Computed distance to the site's neighbours and change in volume per atom for a set of point defects in crystals that contain sulfur

Calculations with rVV10, carried out in the unnamed code, gave the distance to the site's neighbours and change in volume per atom of 14 point defects in crystals that contain sulfur shown in the table.

\begin{tabular}{lrrrr}
\hline
crystal & crystal structure & defect & mean distance to neighbours (Å) & change in volume (\%) \\
\hline
W2SeS3 & P3m1 & I-doped, cell of 24 atoms & 2.866 & 3.763 \\
GeS & P2\_1/m & 12.5\% Pb & 2.881 & 3.203 \\
NbMoS4 & P-6m2 & 6.25\% Sb & 2.981 & 2.436 \\
NbS2 & CdI2 type & Se-doped, cell of 27 atoms & 2.639 & 0.970 \\
PtS2 & CdI2 type & 2.78\% Sb & 2.661 & 0.238 \\
Hf3Te2S4 & P3m1 & Zr-doped, cell of 36 atoms & 2.614 & 0.115 \\
In2SeS & P6\_3mc & P-doped, cell of 32 atoms & 2.554 & -0.090 \\
Ti2Sn3Se4S6 & P3m1 & As-doped, cell of 45 atoms & 2.747 & -0.164 \\
Ga8Se5S3 & P3m1 & P-doped, cell of 48 atoms & 2.367 & -0.300 \\
Sb2S3 & Pnma & Si-doped, cell of 40 atoms & 2.191 & -0.415 \\
TaWMoS6 & P3m1 & N-doped, cell of 36 atoms & 2.035 & -0.815 \\
PdSeS & P2\_1/c & Br-doped, cell of 24 atoms & 2.702 & -0.934 \\
VPt3S8 & P-3m1 & Fe-doped, cell of 36 atoms & 2.320 & -1.835 \\
Hf2SnSe3S3 & P3m1 & Al-doped, cell of 36 atoms & 2.503 & -2.585 \\
\hline
\end{tabular}

The change in volume per atom was largest for I-doped W2SeS3 (3.763 %) and smallest for Al-doped Hf2SnSe3S3 (-2.585 %). When the crystals were compared pairwise, the one with the larger distance to the site's neighbours usually also had the larger change in volume per atom. The trend was broken by Br-doped PdSeS and P-doped In2SeS: although the distance to the site's neighbours was larger for Br-doped PdSeS (2.702 Å) than for P-doped In2SeS (2.554 Å), the change in volume per atom of Br-doped PdSeS was smaller, at -0.934 % against -0.090 %.